For 14 crystals that contain nickel I computed the density and volume per atom with LDA in SIESTA 5.4.2, and the results are collected in the table below. The mean atomic mass column comes straight from the chemical formula rather than from the calculations.

```
crystal          structure  density (g/cm³)  mean atomic mass (u)  volume per atom (Å³)
NiWSi4                C2/m             7.11                 59.15                 13.82
Co2Ni2PtSi10           R3m             6.00                 47.41                 13.12
In2NiCu               P2/m             8.64                 87.97                 16.90
AlNiCu                P3m1             7.12                 49.74                 11.60
In4NiAg6Au              Cm            10.96                113.51                 17.20
VNi3Si3Ge               Pm             6.51                 47.99                 12.23
NiO                   R-3m             7.37                 37.35                  8.41
HfNiSi        half-Heusler             9.63                 88.42                 15.25
Ni2SeO                R-3m             7.87                 53.09                 11.20
In2NiAg               P2/m             8.76                 99.05                 18.78
VNiPt                 Imm2            13.65                101.57                 12.36
FeNiB2              Pmc2_1             7.51                 34.04                  7.53
AlNi2AgTe4           I-42m             6.22                 95.33                 25.47
NiPdIr2Ge4              Pm            11.78                105.01                 14.80
```

The density spans from 6.00 g/cm³ for Co2Ni2PtSi10 up to 13.65 g/cm³ for VNiPt. As a rough rule in this table, the mean atomic mass is higher for crystals whose density is higher, although not every pair follows it. The trend breaks for FeNiB2 relative to AlNi2AgTe4, where a higher density (7.51 g/cm³ rather than 6.22 g/cm³) comes with a mean atomic mass that is lower, namely 34.04 u rather than 95.33 u. Compared with FeNiB2, the crystal AlNi2AgTe4 has heavier atoms, yet it is less dense. This comes down to volume: AlNi2AgTe4 has 25.47 Å³ per atom and FeNiB2 has 7.53 Å³, and because density is mean atomic mass divided by volume per atom, the larger volume more than makes up for the heavier atoms. Calculations like these do not tell us whether all of these crystals can actually be made, and some of them exist only on paper.